Mean nearest-neighbour distance, bulk modulus and formation energy of crystals of two elements

Here we look at 7 crystals of two elements. Their mean nearest-neighbour distance, bulk modulus and formation energy were calculated with vdW-DF in SIESTA and are given in the table.

| crystal | structure | mean nearest-neighbour distance (Å) | bulk modulus (GPa) | formation energy (eV/atom) |
|---|---|---|---|---|
| ZnO | zinc blende | 2.0293 | 139 | -1.69 |
| ZnO | P4_2/mnm | 1.9928 | 123 | -1.67 |
| ZnO | rock salt | 2.1901 | 167 | -1.58 |
| Si3N4 | P6_3/m | 1.7579 | 221 | -1.15 |
| Si3N4 | I-43d | 1.7701 | 234 | -1.06 |
| LiAg | CsCl type | 2.7870 | 46 | -0.27 |
| LiMg | CsCl type | 2.9911 | 25 | -0.08 |

On the whole, the bulk modulus goes down as the mean nearest-neighbour distance goes up: where the mean nearest-neighbour distance is larger, the bulk modulus tends to be lower. The tendency does not hold everywhere. Compare ZnO (rock salt) and ZnO (P4_2/mnm): the mean nearest-neighbour distance is 2.1901 Å for ZnO (rock salt) and 1.9928 Å for ZnO (P4_2/mnm), while the bulk modulus is 167 GPa for ZnO (rock salt) and 123 GPa for ZnO (P4_2/mnm), so the bulk modulus of ZnO (rock salt) is higher. Si3N4 (I-43d) has the highest bulk modulus here, 234 GPa, while LiMg has the lowest bulk modulus, 25 GPa.